The 7 crystals that contain hydrogen in this table are compared by onset of strong absorption, median optical transition energy and refractive index at 193 nm. The calculations used HSE06 and were run in VASP 6.6.1. The mean atomic mass is not a calculated result. It follows directly from the chemical formula.

| crystal | structure | onset of absorption above 10 per μm (eV) | median optical transition energy (eV) | refractive index at 193 nm | mean atomic mass (u) |
|---|---|---|---|---|---|
| CaH2 | fluorite | 4.7 | 8.0 | 1.49 | 14 |
| Ca4H7F | P-43m | 5.1 | 8.3 | 1.71 | 16 |
| CaHF | P-43m | 5.1 | 10.7 | 1.95 | 20 |
| CaHF | P4/nmm | 5.5 | 11.0 | 1.99 | 20 |
| CaHF | P4_222 | 5.1 | 10.6 | 1.95 | 20 |
| CaHF | half-Heusler | 6.6 | 10.7 | 2.19 | 20 |
| Ca4H3F5 | P-43m | 6.8 | 12.1 | 1.95 | 22 |

Of the crystals listed, CaHF (half-Heusler) has the highest refractive index at 193 nm, 2.19, and CaH2 has the lowest, 1.49. Crystals with a higher refractive index at 193 nm tend to have a higher onset of strong absorption. The tendency does not hold for CaHF (P4/nmm) and Ca4H3F5. The refractive index at 193 nm of CaHF (P4/nmm), 1.99, is higher than that of Ca4H3F5, 1.95, but its onset of strong absorption, 5.5 eV, is lower than the 6.8 eV of Ca4H3F5.